Computed density and density of states near the Fermi level in crystals of space group Pmm2

For 12 crystals of space group Pmm2, the density and density of states near the Fermi level were calculated with PBE in the unnamed code, and the results are collected in the table.

| crystal | density (g/cm³) | DOS within 0.2 eV of the Fermi level (states/eV per atom) |
|---|---|---|
| LiZrNbAu | 8.956 | 0.86 |
| Ti3NiSi4 | 4.564 | 0.56 |
| ZrTiNb2Si4 | 5.607 | 0.49 |
| ZrWMo2Si4 | 7.654 | 0.47 |
| CoNiGe2 | 8.332 | 0.47 |
| Ti2Ta2Si3Ge | 8.173 | 0.45 |
| NiCuAg4Ge2 | 9.019 | 0.36 |
| Zn3Ag3Si2 | 7.328 | 0.35 |
| CuAu5Sn2 | 13.793 | 0.29 |
| AlAg6Sb | 8.895 | 0.28 |
| ZnAg6Si | 8.988 | 0.25 |
| Si2GeC | 3.696 | 0.13 |

Among these crystals, the density is highest for CuAu5Sn2 and lowest for Si2GeC, at 13.793 g/cm³ and 3.696 g/cm³ respectively. The density does not follow the density of states near the Fermi level in any clear way for these crystals. Grouping the table shows a mean density of 6.573 g/cm³ among the 7 crystals that contain silicon and of 9.799 g/cm³ among the remainder.